# Summary: density, elastic constant C11 and volume per atom of crystals of two elements

The table lists the density, elastic constant C11 and volume per atom of 15 crystals of two elements, which I calculated with Tersoff in LAMMPS.

```
crystal,structure,density (g/cm³),C11 (GPa),volume per atom (Å³)
GaAs,wurtzite,5.32,126.76,22.58
SiGe9,R3m,5.07,160.59,22.35
SiGe9,I-4m2,5.07,160.55,22.35
Si3Ge7,R3m,4.51,165.15,21.80
Si5Ge9,R3m,4.35,166.54,21.65
SiGe,P-6m2,3.93,165.37,21.28
SiGe,P3m1,3.93,166.46,21.27
SiGe,zinc blende,3.93,142.48,21.27
SiGe,wurtzite,3.93,166.63,21.27
SiGe,R3,3.93,165.93,21.27
Si7Ge3,R3m,3.31,172.59,20.77
Si11Ge3,R3m,3.04,174.14,20.56
Si9Ge,I-4,2.67,154.55,20.27
Si13Ge,R3m,2.57,176.91,20.21
SiC,I-4m2,3.12,351.64,10.68
```

At the top of the range in elastic constant C11 is SiC with 351.64 GPa, at the bottom GaAs with 126.76 GPa. The volume per atom and the elastic constant C11 tend to run against each other: a larger volume per atom mostly comes with a lower elastic constant C11. One exception is Si5Ge9: its volume per atom is larger than that of Si9Ge (21.65 Å³ against 20.27 Å³), yet its elastic constant C11 is higher (166.54 GPa against 154.55 GPa).